**Values of volume per atom and density for crystals of two elements**

Calculated volume per atom and density are given here for 15 crystals of two elements. The method is r2SCAN, and the program is VASP 6.6.1. Unlike the other columns, the mean atomic mass follows directly from the formula.

```
crystal,structure,volume per atom (Å³),density (g/cm³),mean atomic mass (u)
AuI,zinc blende,33.6,8.0,161.9
ZrTe2,Pa-3,30.6,6.3,115.5
Ge11Pb5,P3m1,28.3,6.7,114.7
SrGe2,CdI2 type,25.4,5.1,77.6
GaSb,P4/mmm,25.3,6.3,95.7
AuSn2,fluorite,25.3,9.5,144.8
SiGe3,P6_3mc,22.0,4.6,61.5
Si3Ge,Fmm2,21.8,3.0,39.2
PdBi,Cmc2_1,21.5,12.2,157.7
AgSe3,Im-3m,21.2,6.8,86.2
TiCd,CsCl type,18.5,7.2,80.1
Sb2O3,P4_2/mcm,14.6,6.6,58.3
AlIr,P2_13,14.0,13.0,109.6
Pt2O,CdI2 type,13.4,16.7,135.4
Si5C7,P1,9.3,3.3,18.7
```

- Where the density is higher, the mean atomic mass is usually higher too.
- One exception is TiCd. Its density of 7.2 g/cm³ exceeds the 6.3 g/cm³ of ZrTe2. Its mean atomic mass, 80.1 u, is nevertheless lower than the 115.5 u of ZrTe2.
- Density is mean atomic mass over volume per atom. The atoms of ZrTe2 are heavier than those of TiCd. They also take up more room, 30.6 Å³ against 18.5 Å³. The larger volume makes ZrTe2 the less dense of the two.
- In the table, 3 crystals contain silicon. Their mean density is 3.6 g/cm³, against 8.7 g/cm³ for the rest.
- The density ranges from 3.0 g/cm³ for Si3Ge to 16.7 g/cm³ for Pt2O.